## Results for films that contain selenium: minimum direct gap, electron affinity and ionisation energy

Here are the minimum direct gap, electron affinity and ionisation energy I got for 13 films that contain selenium. All values were calculated in GPAW 26.7.0 with HSE06@PBE. The crystal structures had been relaxed with PBEsol before these calculations.

```
crystal          crystal structure                     film  minimum direct gap (eV)  electron affinity (eV)  ionisation energy (eV)
YHSe(11-20)                  P-6m2                    9.5 Å                     2.52                     2.7                   5.250
ZrSe2(100)                  Pca2_1                    6.7 Å                     1.73                     2.9                   4.498
PbSe(001)                rock salt                    6.1 Å                     1.60                     3.0                   4.603
Zn5Te2Se3(100)                Imm2                    6.2 Å                     2.73                     3.4                   6.065
LiGaSeS(100)                Pmn2_1                    7.8 Å                     3.28                     3.5                   6.601
Pb2SeS(110)                 P4/mmm                    9.0 Å                     1.02                     3.5                   4.553
Zn5Se3S2(110)                    –   10 Å, S at the surface                     2.83                     3.6                   6.433
MgCdSe2(100)                Pmn2_1                    8.5 Å                     2.87                     3.7                   6.618
Ga2Se3(010)                      –  12 Å, Se at the surface                     2.26                     3.8                   5.925
Pb5TeSe4(100)                 C2/m                   18.9 Å                     0.93                     3.8                   4.753
BiSbSe3(100)                  Pnma                   11.6 Å                     1.49                     4.1                   5.491
PdPtSe4(001)                P2_1/c                   11.8 Å                     1.03                     4.4                   5.175
AlInAg2Se4(100)                I-4                    9.0 Å                     1.64                     4.9                   6.362
```

There was a general tendency for a higher ionisation energy to go with a larger minimum direct gap. One exception was PdPtSe4(001): its ionisation energy was higher than that of ZrSe2(100) (5.175 eV against 4.498 eV), yet its minimum direct gap was smaller (1.03 eV against 1.73 eV). The 3 crystals that contain lead had a mean ionisation energy of 4.636 eV, against 5.842 eV for the rest. The lowest ionisation energy belonged to ZrSe2(100) (4.498 eV) and the highest ionisation energy to MgCdSe2(100) (6.618 eV).